This table contains calculated lattice parameter a and effective hole mass for 10 crystals of space group P3m1 that contain sulfur. Method: PBE+D3(BJ). Program: unnamed code.

<table>
<tr><th>crystal</th><th>a (Å)</th><th>hole mass (mₑ)</th></tr>
<tr><td>WMo3SeS7</td><td>3.1655</td><td>0.94</td></tr>
<tr><td>ZrSn2SeS5</td><td>3.6844</td><td>0.62</td></tr>
<tr><td>Ga2In2Se3S</td><td>3.8474</td><td>0.18</td></tr>
<tr><td>Ga8Te2Se3S3</td><td>3.7915</td><td>0.26</td></tr>
<tr><td>ZrSnSe2S2</td><td>3.7179</td><td>0.32</td></tr>
<tr><td>Al6In2Te2Se3S3</td><td>3.8300</td><td>0.68</td></tr>
<tr><td>Ga8Se5S3</td><td>3.7060</td><td>0.29</td></tr>
<tr><td>HfSnSe2S2</td><td>3.7046</td><td>0.33</td></tr>
<tr><td>HfSn2SeS5</td><td>3.6736</td><td>0.57</td></tr>
<tr><td>WMoTe2SeS</td><td>3.3530</td><td>1.00</td></tr>
</table>

WMo3SeS7 has the smallest lattice parameter a in the table, at 3.1655 Å. The largest lattice parameter a, 3.8474 Å, is found for Ga2In2Se3S. The table shows a tendency for the effective hole mass to be smaller in crystals whose lattice parameter a is larger. An exception is Al6In2Te2Se3S3: its lattice parameter a is larger than that of Ga8Se5S3 (3.8300 Å against 3.7060 Å), but its effective hole mass is larger (0.68 mₑ against 0.29 mₑ).